### Films that contain platinum: calculated net spin moment per atom and mean nearest-neighbour distance

For 12 films that contain platinum, we calculated the net spin moment per atom and mean nearest-neighbour distance with PBE, using the unnamed code. The results are collected in the table below.

```
crystal,crystal structure,film,net moment per atom (μB),mean nearest-neighbour distance (Å)
NiCu3Pt2(10-10),P-3m1,9.3 Å,0.045,2.53
Fe2NiPt(010),C2/m,8.0 Å,1.714,2.49
Al3Co3Ni2Pt2(11-20),–,"8 Å, Co at the surface",0.605,2.40
Fe2PdPt(110),Pmmm,8.8 Å,1.694,2.63
VCrPt4(100),C2/m,12.6 Å,0.435,2.67
CoNiPt(11-20),P3m1,6.6 Å,1.031,2.43
NiPt(100),–,"9 Å, Pt at the surface",0.574,2.60
FeNi4Pt2(11-20),R-3m,5.3 Å,0.944,2.45
CoPt(11-20),R-3m,4.1 Å,1.264,2.50
Ni2PdPt(100),–,"9 Å, Pd at the surface",0.552,2.56
Co2NiPt3(11-20),–,"8 Å, Ni at the surface",0.975,2.57
Ni2CuPt(100),–,"9 Å, Cu at the surface",0.415,2.52
```

Sorting the crystals by net spin moment per atom does not bring any clear order into their mean nearest-neighbour distances. The net spin moment per atom ranges from 0.045 μB for NiCu3Pt2(10-10) to 1.714 μB for Fe2NiPt(010). The 3 crystals that contain iron have a mean net spin moment per atom of 1.451 μB, the others one of 0.655 μB.